### Point defects in crystals that contain zinc and their calculated change in volume per atom, maximum gap near the Fermi level and distance to the site's neighbours

For 7 point defects in crystals that contain zinc, we calculated the change in volume per atom, maximum gap near the Fermi level and distance to the site's neighbours with PBE, using VASP. The results are collected in the table below.

```
crystal    crystal structure                                            defect  change in volume (%)  max. gap near the Fermi level (eV)  mean distance to neighbours (Å)
Li4ZnH3N3               Imm2                                           8.33% C                  1.14                                 1.6                            1.111
MgZnAl4O8              F-43m                        Si-doped, cell of 28 atoms                  1.36                                 3.9                            1.844
MgZn5O6                   R3                        Ga-doped, cell of 24 atoms                  1.02                                 0.9                            1.916
MgZnO2                 P-4m2                         F-doped, cell of 32 atoms                  2.17                                 1.7                            2.203
ZnP2                  P2_1/c                                          6.25% Ag                  0.38                                 0.8                            2.479
ZnSe                wurtzite  5.56% Fe, +2% biaxial strain in the (0001) plane                 -0.14                                 0.7                            2.480
Zn3Se2S               P6_3mc                                           8.33% I                  3.29                                 1.1                            2.850
```

Of all entries, Zn3Se2S with 8.33% I shows the largest change in volume per atom and ZnSe with 5.56% Fe the smallest, at 3.29 % and -0.14 % respectively. Crystals with a larger change in volume per atom tend to have a larger maximum gap near the Fermi level as well, although the trend is not strict. Compared with Si-doped MgZnAl4O8, Zn3Se2S with 8.33% I has a larger change in volume per atom (3.29 % versus 1.36 %) but a maximum gap near the Fermi level that is smaller (1.1 eV versus 3.9 eV), contrary to the general tendency.